## A comparison of bulk modulus and density across crystals of space group P3m1

Calculations with SevenNet-0 in SevenNet 0.13.0 provide the bulk modulus and density of the 10 crystals of space group P3m1 shown in the table below. The column of mean atomic mass is obtained from the formula of each crystal rather than from the calculations.

\begin{tabular}{lrrr}
\hline
crystal & mean atomic mass (u) & bulk modulus (GPa) & density (g/cm³) \\
\hline
Cd8Te4SeS3 & 99.1 & 37.7 & 5.206 \\
MgHgTeSe & 107.9 & 38.3 & 5.535 \\
GaIn2As2P & 80.0 & 49.9 & 5.000 \\
Zn3Cd3Se2S4 & 68.3 & 55.6 & 4.662 \\
BaSrPbF6 & 60.7 & 62.3 & 5.455 \\
ZnInNiSb & 90.2 & 67.8 & 7.624 \\
Ni2SeS & 57.1 & 78.9 & 5.609 \\
Zn5CuO6 & 40.5 & 130.7 & 5.474 \\
Zr2HfTi3N6 & 49.0 & 267.8 & 7.498 \\
VW7N8 & 90.6 & 391.9 & 14.794 \\
\hline
\end{tabular}

The bulk modulus is highest for VW7N8, at 391.9 GPa, and lowest for Cd8Te4SeS3, at 37.7 GPa. The density and the bulk modulus rise together in most cases, though not in every pair of crystals. One departure concerns Cd8Te4SeS3 and Zn3Cd3Se2S4. With a density of 5.206 g/cm³, Cd8Te4SeS3 exceeds Zn3Cd3Se2S4 (4.662 g/cm³), while its bulk modulus, at 37.7 GPa, is lower than that of Zn3Cd3Se2S4, at 55.6 GPa. Separating out the 4 crystals that contain selenium gives a mean bulk modulus of 52.6 GPa for this group and 161.7 GPa for the others.